I calculated the Fermi velocity, lattice parameter a and elastic constant C44 of 9 crystals of space group F-43m that contain ruthenium with PBEsol, using VASP, and the table lists the results.

```
crystal   mean Fermi velocity (×10⁵ m/s)   a (Å)  C44 (GPa)
AlCoNiRu                           1.920  5.7446      156.2
AlCu2Ru                            5.174  5.8432      118.2
AlNiRhRu                           2.178  5.8655      162.4
TiTaRuW                            4.693  6.2527       73.0
AlAgPtRu                           3.351  6.1561       94.8
ZnCoRuGe                           5.419  5.8239       88.7
MgZrGaRu                           4.433  6.4283       69.4
Li2AlRu                            5.773  5.9332       66.7
TaRuWMo                            4.012  6.2748      119.4
```

The elastic constant C44 ranges from 66.7 GPa for Li2AlRu to 162.4 GPa for AlNiRhRu. On the whole, the elastic constant C44 is lower where the Fermi velocity is higher. AlCu2Ru has a higher Fermi velocity than MgZrGaRu (5.174 ×10⁵ m/s against 4.433 ×10⁵ m/s), yet its elastic constant C44 is higher: 118.2 GPa against 69.4 GPa. Taking only the 5 crystals that contain aluminium, I get a mean elastic constant C44 of 119.7 GPa. For the rest the mean is 87.6 GPa.

These calculations say nothing about whether each crystal can be made. Some of them exist only on paper.